# Results: shear modulus, minimum optical phonon frequency, maximum zone-centre phonon frequency without LO shift and density of crystals that contain potassium

For 15 crystals that contain potassium, the shear modulus, minimum optical phonon frequency, maximum zone-centre phonon frequency without LO shift and density were computed with PET-OMat-S using UPET, and the results are collected in the following table.

```
crystal,structure,shear modulus (GPa),min. optical phonon at Γ (cm⁻¹),"max. phonon at Γ, no LO shift (cm⁻¹)",density (g/cm³)
KTaSO2,P4mm,38.9,113,529.97,4.99
KSbSO2,P4mm,30.8,96,525.71,3.83
KNaNbSe2,P3m1,7.9,72,249.58,3.80
K4ZnSeC,R3m,8.6,59,657.42,2.29
KAgMo2C2,P-6m2,55.1,59,612.69,6.47
K2FeAuH6,P4/mmm,25.4,52,1598.21,4.50
K6AsP,P-6m2,5.7,51,146.79,1.89
K4MgAsP,R3m,8.2,49,436.07,1.77
KBa2PCl2,P-6m2,12.2,43,308.39,3.23
K4PdPtC4,P-3m1,16.4,40,1813.77,3.41
CsK3Cl4,R-3m,8.1,40,175.96,2.31
K4Sb3,Cmcm,8.9,32,162.89,2.99
KYCr2O6,P4/mmm,60.8,-96,622.69,4.83
K2TaBiO6,P4/mmm,90.7,-182,683.53,6.56
KBaV2O6,Fm-3m,106.8,-602,479.84,5.14
```

A broad positive relation between shear modulus and density is observed: a higher shear modulus mostly goes with a higher density. Compare K4ZnSeC and KNaNbSe2: the shear modulus is higher for K4ZnSeC (8.6 GPa against 7.9 GPa), whereas the density of K4ZnSeC is lower (2.29 g/cm³ against 3.80 g/cm³). This does not follow the tendency. Of the crystals listed, K2TaBiO6 has the highest density, 6.56 g/cm³, and K4MgAsP has the lowest density, 1.77 g/cm³. The 3 crystals that contain phosphorus have a mean density of 2.30 g/cm³, against 4.26 g/cm³ for the rest. The phonon frequencies are tabulated with imaginary values given as negative numbers. Any negative value therefore means that the structure is not stable in this form.